The table below lists the calculated shear modulus and bulk modulus of 12 crystals that contain tellurium. All values were obtained with PET-MAD-S 1.6 in UPET.

| crystal | structure | shear modulus (GPa) | bulk modulus (GPa) |
|---|---|---|---|
| Cs2HgTeS | Pmc2_1 | 5.44 | 13.1 |
| HgCdTe2 | Pmn2_1 | 13.46 | 38.8 |
| Mg4Te3S | Cm | 12.87 | 39.1 |
| CdHg2Te2Se | P3m1 | 10.50 | 40.3 |
| ZnPb3Te4 | Cmmm | 19.25 | 41.2 |
| ZnCd3Te2Se2 | Cmm2 | 16.95 | 44.3 |
| Cd3TeSeS | Cm | 14.01 | 47.0 |
| Mg3Cd3TeSe2S3 | P31m | 17.40 | 50.6 |
| Pd4Sb4Te3Se | R3 | 29.33 | 74.0 |
| Pd2Sb2TeSe | P2_1 | 29.61 | 75.5 |
| Pd4Sb4TeSe3 | R3 | 29.91 | 78.7 |
| Sc8TeSe7 | C2/m | 48.06 | 85.5 |

As a rule, though not without exceptions, a higher shear modulus goes along with a higher bulk modulus in this set. An exception is HgCdTe2: its shear modulus is higher than that of CdHg2Te2Se (13.46 GPa against 10.50 GPa), yet its bulk modulus is lower (38.8 GPa against 40.3 GPa). The mean shear modulus is 9.80 GPa among the 3 crystals that contain mercury and 24.15 GPa among the rest. The values of the shear modulus span from 5.44 GPa, found for Cs2HgTeS, to 48.06 GPa, found for Sc8TeSe7.